Calculated gap between filled and empty levels and maximum atomic spin moment for point defects in crystals that contain sodium

We calculate the gap between filled and empty levels and maximum atomic spin moment of 12 point defects in crystals that contain sodium with mBJ, using VASP, and collect the results below. These calculations use structures previously relaxed with PBEsol.

| crystal | crystal structure | defect | gap between filled and empty levels (eV) | max. spin moment of an atom (μB) |
|---|---|---|---|---|
| NaLiTa2O6 | R3 | Ta vacancy (site 1 of 2), cell of 39 atoms | 3.6 | 0.309 |
| NaF | rock salt | Zn-doped, cell of 32 atoms | 3.5 | 0.495 |
| NaLiNb2O6 | R3 | 16.7% N | 1.6 | 0.588 |
| Na3AsSe3 | P2_13 | I-doped, cell of 28 atoms | 1.3 | 0.381 |
| NaI | rock salt | I interstitial, cell of 33 atoms | 1.0 | 0.350 |
| NaScO2 | R-3m | Cd-doped, +4.5% biaxial strain in the (0001) plane, cell of 28 atoms | 0.9 | 0.351 |
| Na3SbO3 | I-43m | Li interstitial, cell of 29 atoms | 0.7 | 0.025 |
| Na3ClO | Pm-3m | 25% P | 0.0 | 0.459 |
| Na6BiP | P-6m2 | Na vacancy (3-fold site), cell of 23 atoms | 0.0 | 0.159 |
| NaNbO3 | R3c | 16.7% N | 0.0 | 0.793 |
| KNaI2 | R-3m | K vacancy, cell of 27 atoms | 0.0 | 0.110 |
| Na3SbSe4 | I-43m | As-doped, cell of 32 atoms | 0.0 | 0.436 |

The gap between filled and empty levels gives no useful indication of the maximum atomic spin moment here.